The table below gives the band gap and electron affinity of 10 films that contain tin, as calculated with rSCAN in VASP. The crystal structures had previously been relaxed with r2SCAN, and these calculations were made on the relaxed structures.

| crystal | crystal structure | film | band gap (eV) | electron affinity (eV) |
|---|---|---|---|---|
| SnO2(001) | Pbcn | 10.5 Å | 1.090 | 6.5 |
| ZrSnS4(110) | Imma | 5.1 Å | 1.560 | 4.7 |
| SrSnS2(010) | P2_1/c | 17.5 Å | 1.837 | 2.3 |
| Rb2SnBr6(111) | Fm-3m | 12.3 Å | 1.860 | 4.8 |
| Si2SnN4(010) | P2_1/m | 7.6 Å | 0.291 | 5.5 |
| HfSnO4(100) | Cmmm | 10.1 Å | 1.585 | 6.0 |
| MgSnAs2(110) | I-42d | 10.8 Å | 1.052 | 4.4 |
| Si3Sn(010) | Fmm2 | 4.8 Å, H-capped | 1.300 | 3.9 |
| SnPb4Te5(11-20) | R-3m | 9.1 Å | 0.996 | 3.9 |
| SnPb4TeS4(11-20) | R3m | 4.2 Å | 1.547 | 3.2 |

Comparison of the band gap with the electron affinity reveals no consistent tendency in either direction.